The volume per atom, bulk modulus and Young's modulus of crystals of three elements from calculation

We start with 7 crystals of three elements. Their volume per atom, bulk modulus and Young's modulus were calculated with PET-OMat-S in UPET 0.3.1, and the table shows the results. The mean atomic mass was not obtained from the calculations but simply worked out from each formula.

```
crystal    structure  volume per atom (Å³)  mean atomic mass (u)  bulk modulus (GPa)  Young's modulus (GPa)
Ag3Au3Sb2      P-6m2                19.856                 144.8                  86                  17.14
Cu2AgSn         Ama2                16.280                  88.4                  91                  37.89
La2AuPt         Amm2                26.765                 167.5                  75                  50.68
NiPdSi4         R-3m                14.837                  46.2                 132                  89.10
MoGeO5        Pmn2_1                12.665                  35.5                 155                 166.51
NbMo2Ge6        C222                15.800                  80.1                 149                 233.59
Sc5Al2N7        R-3m                10.650                  26.9                 202                 353.64
```

- Of all the crystals in the table, Sc5Al2N7 has the highest bulk modulus, at 202 GPa, and La2AuPt the lowest bulk modulus, at 75 GPa.
- A larger volume per atom and a lower bulk modulus tend to go together in these crystals, even if not every crystal fits the pattern.
- Not every pair follows this pattern. Compare NbMo2Ge6 and NiPdSi4: NbMo2Ge6 has the larger volume per atom, 15.800 Å³ to 14.837 Å³, and still its bulk modulus, 149 GPa, is higher than the 132 GPa of NiPdSi4.